Here are longitudinal speed of sound, transverse speed of sound and shear modulus for 14 crystals of 5 elements. Every value was calculated with PBEsol, using the unnamed code.

```
crystal         structure  longitudinal speed of sound (km/s)  transverse speed of sound (km/s)  shear modulus (GPa)
ZnAg2GeSe2S2         Fmm2                               4.112                               1.9                19.31
Li4TaNb2BiO12          R3                               6.009                               3.6                77.73
TiZnNi3SiO8           R3m                               7.365                               3.5                67.59
MgAg2SnTe3S            Cc                               3.331                               1.5                12.89
CuAg2Se3C3N3           Cm                               3.589                               1.6                 8.79
TiZn2Ni2SiO8         Imm2                               7.264                               3.5                66.04
AlGaIn2Sb3As           Cm                               3.993                               2.2                25.96
Zn3Al3SbAs2Se3         Cm                               4.797                               2.6                31.97
MgZnCd2Te3Se           P1                               3.521                               1.7                15.73
TiZnCu2Se2S2         Fmm2                               4.605                               1.9                17.48
ZnGaIn3CdO8           R3m                               5.719                               2.8                53.38
CdCu2PbTeS3            Cm                               3.806                               1.7                18.09
LiIn2BiSeS           Imm2                               3.045                               1.6                13.29
Cd2SiGeAsP3            P1                               5.147                               2.8                36.33
```

For CuAg2Se3C3N3 the shear modulus is 8.79 GPa, the lowest in the set, whereas Li4TaNb2BiO12 reaches 77.73 GPa, the highest. There is a tendency for shear modulus and transverse speed of sound to rise together: where the shear modulus is higher, the transverse speed of sound is usually higher too. Not every crystal follows the trend. For MgAg2SnTe3S the shear modulus is 12.89 GPa, higher than the 8.79 GPa of CuAg2Se3C3N3, and still its transverse speed of sound (1.5 km/s) is lower than that of CuAg2Se3C3N3 (1.6 km/s). Splitting the table, the 4 crystals that contain oxygen average 66.19 GPa in shear modulus, and the others 19.98 GPa.